Films that contain potassium: band gap and electron affinity

We take 7 films that contain potassium and compare their band gap and electron affinity, calculated with HSE06 using VASP. The atoms sit where a prior PBEsol relaxation put them.

\begin{tabular}{lrrrr}
\hline
crystal & crystal structure & film & band gap (eV) & electron affinity (eV) \\
\hline
KF(001) & rock salt & 21.3 Å & 6.738 & 0.817 \\
KCl(001) & rock salt & 15.6 Å & 6.247 & 0.968 \\
K2NaF3(110) & – & 11 Å, Na at the surface & 6.487 & 1.316 \\
CsKZn2P2(11-20) & – & 8 Å, Cs at the surface & 1.962 & 1.442 \\
KGdS2(11-20) & R-3m & 4.0 Å & 3.781 & 1.937 \\
K2Na3Zn5Sb5(100) & – & 11 Å, K at the surface & 0.550 & 2.534 \\
KNaZn2P2(11-20) & – & 8 Å, Na at the surface & 2.224 & 2.862 \\
\hline
\end{tabular}

On the whole, the crystals with a larger band gap are the ones with a smaller electron affinity. Compare K2NaF3(110) and KCl(001). The band gap of K2NaF3(110) is larger (6.487 eV against 6.247 eV), but its electron affinity is larger (1.316 eV against 0.968 eV). Split the table: the 3 crystals that contain zinc average 2.279 eV in electron affinity, the remaining ones 1.260 eV. KNaZn2P2(11-20) has the largest electron affinity in the table, 2.862 eV, while KF(001) has the smallest, 0.817 eV.